Calculated effective hole mass and band gap of crystals that contain silicon

For 8 crystals that contain silicon I have computed the effective hole mass and band gap with revPBE, using SIESTA. The results are collected in the table below. The geometries come from an earlier relaxation with r2SCAN. Note that only the mean atomic mass is not calculated here: it is determined by the formula.

| crystal | hole mass (mₑ) | band gap (eV) | mean atomic mass (u) |
|---|---|---|---|
| SiGe3O8 (C2) | 2.7 | 3.97 | 31.16 |
| Si5Ge7P16 (P1) | 0.7 | 0.39 | 40.87 |
| Si9Sn (I-4) | 0.2 | 0.64 | 37.15 |
| SiGeO4 (C222_1) | 2.6 | 4.58 | 27.45 |
| SiO2 (P4_12_12) | 1.9 | 5.99 | 20.03 |
| Si3GeO8 (C2) | 2.4 | 5.04 | 23.74 |
| Si9Ge (I-4) | 0.2 | 0.62 | 32.54 |
| Si9C (I-4) | 0.3 | 0.79 | 26.48 |

By and large, band gap and mean atomic mass run against each other in this table. I note an exception in SiGe3O8 and Si9C. Although SiGe3O8 has a larger band gap (3.97 eV) than Si9C (0.79 eV), its mean atomic mass of 31.16 u is higher than the 26.48 u found for Si9C. I have separated the 4 crystals that contain oxygen from the rest. Their mean band gap is 4.90 eV, against 0.61 eV for the others.